## Change in volume per atom and distance to the site's neighbours of point defects in crystals that contain gallium

VASP was used to calculate the change in volume per atom and distance to the site's neighbours of 17 point defects in crystals that contain gallium with PBE+D3(BJ), and the results were entered in the table.

```
crystal	crystal structure	defect	change in volume (%)	mean distance to neighbours (Å)
Ga6In6TeSe9S2	P31m	Sb-doped, cell of 24 atoms	0.9	2.765
Ga3InS4	P3m1	8.33% Ge	0.7	2.462
GaIn3Se3S	P3m1	Sn-doped, −1.6% biaxial strain in the (0001) plane, cell of 32 atoms	0.7	2.733
GaP	zinc blende	Si-doped, cell of 32 atoms	0.5	2.364
Ga2SeS	R3m	7.14% Cd	0.2	2.563
Ga7InSe8	Pm	12.5% Cl	0.1	2.795
Ga3InTe4	P3m1	5.56% Si	-0.4	2.577
Ga4Te2SeS	P3m1	Si-doped, cell of 32 atoms	-0.4	2.543
GaTe	P6_3/mmc	Si-doped, cell of 32 atoms	-0.5	2.592
GaS	P6_3/mmc	Cd-doped, −2.25% biaxial strain in the (0001) plane, cell of 32 atoms	-0.8	2.500
Ga8Se5S3	P3m1	12.5% Si	-1.0	2.398
Ga2TeS	P-6m2	25% Zn, +1.5% biaxial strain in the (0001) plane	-1.1	2.548
Ga2In2TeSe3	P3m1	As-doped, cell of 32 atoms	-1.1	2.601
GaIn3Te4	P3m1	8.33% Cd	-1.4	2.804
Ga3InTeSe3	P3m1	P-doped, −0.75% biaxial strain in the (0001) plane, cell of 32 atoms	-2.2	2.318
Ga4Te3Se	P3m1	P-doped, cell of 32 atoms	-3.1	2.349
Ga2Tl2TeSe3	P3m1	25% Mg	-3.3	2.765
```

Of the crystals listed, Sb-doped Ga6In6TeSe9S2 had the largest change in volume per atom, 0.9 %, and Ga2Tl2TeSe3 with 25% Mg had the smallest change in volume per atom, -3.3 %. Sorting the crystals by change in volume per atom left their values of distance to the site's neighbours without any clear pattern. Taken separately, the 10 crystals that contain tellurium averaged -1.3 % in change in volume per atom, while the others averaged 0.1 %.